Values of band gap, reflectance at 589 nm and volume per atom in a set of crystals that contain tellurium

The table lists the band gap, reflectance at 589 nm and volume per atom of 7 crystals that contain tellurium, calculated with WC in GPAW.

```json
[
  {"crystal": "Ga2TeSeS", "structure": "Cc", "band gap (eV)": 1.7, "reflectance at 589 nm (%)": 31, "volume per atom (Å³)": 26.843},
  {"crystal": "AlGaTeSeS", "structure": "Cc", "band gap (eV)": 1.8, "reflectance at 589 nm (%)": 28, "volume per atom (Å³)": 26.564},
  {"crystal": "Al2TeSeS", "structure": "Cc", "band gap (eV)": 2.4, "reflectance at 589 nm (%)": 24, "volume per atom (Å³)": 26.324},
  {"crystal": "Ag4TeSe5", "structure": "I4/m", "band gap (eV)": 0.0, "reflectance at 589 nm (%)": 64, "volume per atom (Å³)": 20.982},
  {"crystal": "Ag4TeSe2S3", "structure": "C2/m", "band gap (eV)": 0.0, "reflectance at 589 nm (%)": 56, "volume per atom (Å³)": 19.508},
  {"crystal": "Ag4TeS5", "structure": "I4/m", "band gap (eV)": 0.0, "reflectance at 589 nm (%)": 51, "volume per atom (Å³)": 18.579},
  {"crystal": "TeO2", "structure": "P4_12_12", "band gap (eV)": 2.9, "reflectance at 589 nm (%)": 21, "volume per atom (Å³)": 14.403}
]
```

TeO2 sits at the bottom of the reflectance at 589 nm range with 21 %, and Ag4TeSe5 at the top with 64 %. Crystals with a larger band gap tend to have a lower reflectance at 589 nm.